Calculated mean nearest-neighbour distance and formation energy of crystals that contain silicon

The table lists the mean nearest-neighbour distance and formation energy of 14 crystals that contain silicon, calculated with r2SCAN in GPAW. The mean atomic mass column is obtained from composition alone, not from the calculations.

| crystal | mean nearest-neighbour distance (Å) | formation energy (eV/atom) | mean atomic mass (u) |
|---|---|---|---|
| WSiGe (C2/m) | 2.612 | -0.08 | 94.9 |
| Si3Ge5 (Cm) | 2.403 | 0.09 | 55.9 |
| InSiB (P6_3/mmc) | 2.399 | 0.35 | 51.2 |
| RuSi (CsCl type) | 2.531 | -0.62 | 64.6 |
| ZnPtSi (half-Heusler) | 2.516 | -0.45 | 96.2 |
| Si7Ge3Sn2 (Cm) | 2.424 | 0.12 | 54.3 |
| Pt2SiSn (Pmn2_1) | 2.540 | -0.58 | 134.2 |
| Si5C (P-6m2) | 2.134 | 0.29 | 25.4 |
| Si2SnC (Pmm2) | 2.211 | 0.88 | 46.7 |
| V2SiAs2S2 (P-6m2) | 2.395 | -0.17 | 49.1 |
| W4Si5Ge3 (Cm) | 2.607 | -0.12 | 91.1 |
| Si4Ge11Sn (Pm) | 2.421 | 0.04 | 64.4 |
| SiPbAs2 (I-42d) | 2.525 | -0.02 | 96.3 |
| SiO2 (I4_1/amd) | 1.763 | -2.73 | 20.0 |

Crystals with a higher mean atomic mass tend to have a larger mean nearest-neighbour distance. SiPbAs2 deviates from this trend: its mean atomic mass (96.3 u) exceeds that of W4Si5Ge3 (91.1 u), yet its mean nearest-neighbour distance (2.525 Å) is smaller than that of W4Si5Ge3 (2.607 Å).